# Computed transverse speed of sound, estimated Vickers hardness and longitudinal speed of sound for crystals that contain gallium

All values in the table were calculated with r2SCAN+D3(BJ) in VASP 6.6.1 and give the transverse speed of sound, estimated Vickers hardness and longitudinal speed of sound of 12 crystals that contain gallium.

| crystal | transverse speed of sound (km/s) | estimated Vickers hardness (GPa) | longitudinal speed of sound (km/s) |
|---|---|---|---|
| GaInSb2 (P3m1) | 2.1 | 3.90 | 3.8 |
| AlGaIn2Sb4 (P3m1) | 2.2 | 3.96 | 4.0 |
| AlGaIn2Sb4 (Pmm2) | 2.3 | 4.10 | 4.0 |
| AlGaInSb3 (P3m1) | 2.3 | 4.05 | 4.1 |
| Ga2SbAs (P-4m2) | 2.7 | 6.05 | 4.6 |
| AlGaInAs3 (P3m1) | 2.8 | 5.94 | 5.0 |
| Al4Ga2Sb3As3 (Pm) | 2.9 | 5.80 | 5.1 |
| Al3GaSb2As2 (Amm2) | 3.0 | 5.82 | 5.2 |
| Al4Ga2Sb3As2P (Pm) | 3.0 | 5.92 | 5.2 |
| Al4Ga2Sb3P3 (Pm) | 3.2 | 6.19 | 5.6 |
| Ga2AsP (P-4m2) | 3.3 | 8.03 | 5.6 |
| Ga3AlN4 (P-43m) | 4.6 | 17.44 | 8.1 |

Crystals with a higher transverse speed of sound tend to have a higher longitudinal speed of sound. The transverse speed of sound is highest for Ga3AlN4 (4.6 km/s) and lowest for GaInSb2 (2.1 km/s). These results say nothing about whether each crystal can be made, and some of them have only been proposed on paper.